A computational survey of ionisation energy, mean nearest-neighbour distance and minimum direct gap in films with (101) faces

I calculated the ionisation energy, mean nearest-neighbour distance and minimum direct gap of 9 films with (101) faces with PBEsol in the unnamed plane-wave code and list the results in the table below.

```
crystal         crystal structure                    film  ionisation energy (eV)  mean nearest-neighbour distance (Å)  minimum direct gap (eV)
Ba3Lu2O6(101)              I4/mmm                   8.4 Å                    4.16                                2.232                      2.7
Ba3Sc2O6(101)              I4/mmm                   4.0 Å                    4.22                                2.153                      3.0
SrAlGaSe4(101)             P4/nbm                   7.2 Å                    5.67                                2.438                      1.9
BiVO4(101)                 I4_1/a                  14.0 Å                    5.99                                1.804                      2.3
ZnGa2S4(101)                I-42m                   4.6 Å                    6.31                                2.186                      2.1
ZrO2(101)                       –  15 Å, O at the surface                    6.82                                2.070                      3.8
Zr5S2O8(101)                    –  15 Å, S at the surface                    7.08                                2.163                      2.1
BeO(101)                 P4_2/mnm                   4.6 Å                    7.21                                1.522                      5.3
ScVO4(101)                 I4_1/a                   4.4 Å                    7.38                                1.753                      3.4
```

At the upper end of the ionisation energy values lies ScVO4(101) with 7.38 eV. At the lower end lies Ba3Lu2O6(101) with 4.16 eV. A higher ionisation energy mostly goes along with a smaller mean nearest-neighbour distance in this set. Compare Zr5S2O8(101) and BiVO4(101). The ionisation energy of Zr5S2O8(101) is higher (7.08 eV against 5.99 eV), but its mean nearest-neighbour distance is larger (2.163 Å against 1.804 Å), contrary to the tendency.